## Computed ionisation energy, minimum direct gap and electron affinity in films with (001) faces that contain oxygen

The ionisation energy, minimum direct gap and electron affinity shown below were computed for 6 films with (001) faces that contain oxygen using SCAN in GPAW. Structural relaxation had been carried out beforehand with PBEsol, and these structures were used without change.

| crystal | crystal structure | film | ionisation energy (eV) | minimum direct gap (eV) | electron affinity (eV) |
|---|---|---|---|---|---|
| Y2O3(001) | P-42_1c | 11.7 Å | 4.2 | 3.0 | 1.400 |
| Zr3Se2O4(001) | – | 8 Å, Se at the surface | 6.2 | 1.3 | 5.065 |
| Ti3Se2O4(001) | – | 7 Å, Se at the surface | 6.4 | 0.8 | 5.570 |
| TiO2(001) | – | 7 Å, O at the surface | 6.5 | 2.3 | 4.549 |
| Ti3S2O4(001) | – | 7 Å, S at the surface | 7.2 | 1.3 | 5.817 |
| ZrO2(001) | – | 8 Å, O at the surface | 7.5 | 4.3 | 3.173 |

The largest minimum direct gap in the table belongs to ZrO2(001) (4.3 eV), and the smallest to Ti3Se2O4(001) (0.8 eV). In most cases, a crystal with a larger electron affinity than another has a smaller minimum direct gap. Not every pair follows this pattern. Although Ti3S2O4(001) has a larger electron affinity than Ti3Se2O4(001), 5.817 eV versus 5.570 eV, its minimum direct gap of 1.3 eV is larger than that of Ti3Se2O4(001), which is 0.8 eV. If we separate the 3 crystals that contain titanium from the rest, their mean minimum direct gap is 1.5 eV, against 2.9 eV for the others.